Point defects in crystals that contain germanium: computed change in volume per atom and distance to the site's neighbours

For 10 point defects in crystals that contain germanium, the change in volume per atom and distance to the site's neighbours given here come from PET-MAD-S 1.6 calculations run in UPET.

```
crystal,crystal structure,defect,change in volume (%),mean distance to neighbours (Å)
Ge3Sn,Pmn2_1,16.7% B,-12.49,2.1646
Si3Ge2,C2/m,16.7% Co,-12.22,2.3513
SiGe6Sn5,P31m,"P-doped, cell of 36 atoms",-0.22,2.6016
GePb4C3,P-4m2,16.7% B,0.55,2.3495
NiPtGe,Pmmn,12.5% Cu,0.65,2.6737
SiGe,wurtzite,12.5% Ga,0.86,2.4192
Ti4Co7Ge6,Im-3m,7.14% Ru,1.19,2.4475
Ti2SiGe,C2/m,25% As,2.14,2.8827
Si3Ge5Sn2,Imm2,"Sb-doped, cell of 30 atoms",2.44,2.6576
Cd4SiGeO8,P3m1,12.5% F,3.38,1.6492
```

The distance to the site's neighbours of Ti2SiGe with 25% As, 2.8827 Å, is the largest distance to the site's neighbours listed, while that of Cd4SiGeO8 with 12.5% F, 1.6492 Å, is the smallest distance to the site's neighbours. In this set, distances to the site's neighbours and changes in volume per atom vary without any clear connection. Si3Ge2 with 16.7% Co and GePb4C3 with 16.7% B nearly match in distance to the site's neighbours, at 2.3513 Å and 2.3495 Å, while their changes in volume per atom of −12.22 % and 0.55 % are well apart.